Calculated values of the mean nearest-neighbour distances are presented for 13 crystals that contain niobium. The calculations were carried out with GPAW at the PBE+D3(BJ) level. Unlike the other columns, the mean atomic mass is determined by the formula and not by calculation.

<table>
<tr><th>crystal</th><th>structure</th><th>mean nearest-neighbour distance (Å)</th><th>mean atomic mass (u)</th></tr>
<tr><td>TaNbTe2S2</td><td>P-6m2</td><td>2.631</td><td>99</td></tr>
<tr><td>Ta3Nb3Br16</td><td>Cm</td><td>2.616</td><td>95</td></tr>
<tr><td>Nb2TeSe3</td><td>P3m1</td><td>2.622</td><td>92</td></tr>
<tr><td>TaNbSe3S</td><td>P3m1</td><td>2.550</td><td>90</td></tr>
<tr><td>Nb2Se3S</td><td>P3m1</td><td>2.549</td><td>76</td></tr>
<tr><td>NbMoSe2S2</td><td>Pm</td><td>2.462</td><td>68</td></tr>
<tr><td>TaNbS4</td><td>P-3m1</td><td>2.467</td><td>67</td></tr>
<tr><td>NbSnSeS3</td><td>P3m1</td><td>2.546</td><td>64</td></tr>
<tr><td>NbBiCl8</td><td>P2</td><td>2.399</td><td>59</td></tr>
<tr><td>NbMoS4</td><td>P-3m1</td><td>2.431</td><td>53</td></tr>
<tr><td>Nb3MoS8</td><td>Cm</td><td>2.435</td><td>53</td></tr>
<tr><td>Nb2SeO3</td><td>P3m1</td><td>2.167</td><td>52</td></tr>
<tr><td>TaNbH2S6</td><td>R3</td><td>1.965</td><td>47</td></tr>
</table>

The mean nearest-neighbour distance is largest for TaNbTe2S2, at 2.631 Å, and smallest for TaNbH2S6, at 1.965 Å. In broad terms, the mean atomic mass tends to be higher where the mean nearest-neighbour distance is larger. Comparing NbSnSeS3 with NbMoSe2S2 illustrates a departure from the trend. With a mean nearest-neighbour distance of 2.546 Å against 2.462 Å, NbSnSeS3 might be expected to follow the pattern, yet its mean atomic mass of 64 u is lower than the 68 u found for NbMoSe2S2. For TaNbSe3S and NbSnSeS3, the mean nearest-neighbour distance differs only slightly (2.550 Å versus 2.546 Å), while the mean atomic mass differs clearly (90 u versus 64 u).